## Single layers: band gap and ionisation energy

For 21 single layers we calculated the band gap and ionisation energy with PBE0@PBE, running GPAW 26.7.0, and the results are summarised below. All structures were relaxed with r2SCAN+D3(BJ) before these calculations.

| crystal | band gap (eV) | ionisation energy (eV) |
|---|---|---|
| GaSe | 3.588 | 6.62 |
| La2GeBr2 | 1.389 | 5.15 |
| Bi5SbTe9 | 1.831 | 5.81 |
| AgNO2 | 3.287 | 7.71 |
| InS | 3.330 | 7.23 |
| GaS | 3.963 | 7.10 |
| BiSb3Te3Se3 | 1.560 | 5.70 |
| CdCl2 | 5.879 | 9.35 |
| SbBr3 | 4.574 | 7.82 |
| GeP | 3.068 | 6.36 |
| HfS2 | 2.897 | 7.28 |
| BiBr3 | 4.493 | 8.11 |
| Bi2Sb4Te3Se6 | 1.782 | 6.03 |
| HfS3 | 2.748 | 6.83 |
| MgH2O2 | 5.638 | 6.28 |
| BiClO | 4.465 | 8.50 |
| CdI2 | 4.104 | 7.32 |
| Ga5InTe6 | 2.818 | 6.03 |
| ZrSn3S8 | 2.499 | 7.62 |
| Bi3SbTe6 | 1.914 | 5.86 |
| SnSeS | 2.413 | 7.04 |

At the top end, CdCl2 reaches a band gap of 5.879 eV, and at the bottom end La2GeBr2 has 1.389 eV. Crystals with a higher ionisation energy tend to have a larger band gap as well. Not every pair fits. ZrSn3S8 has an ionisation energy of 7.62 eV and MgH2O2 one of 6.28 eV, yet the band gap of ZrSn3S8 (2.499 eV) is smaller than that of MgH2O2 (5.638 eV). Although their ionisation energies are close, at 6.36 eV for GeP and 6.28 eV for MgH2O2, the band gaps differ clearly: 3.068 eV against 5.638 eV. The mean band gap is 1.981 eV for the 5 crystals that contain tellurium and 3.646 eV for the others.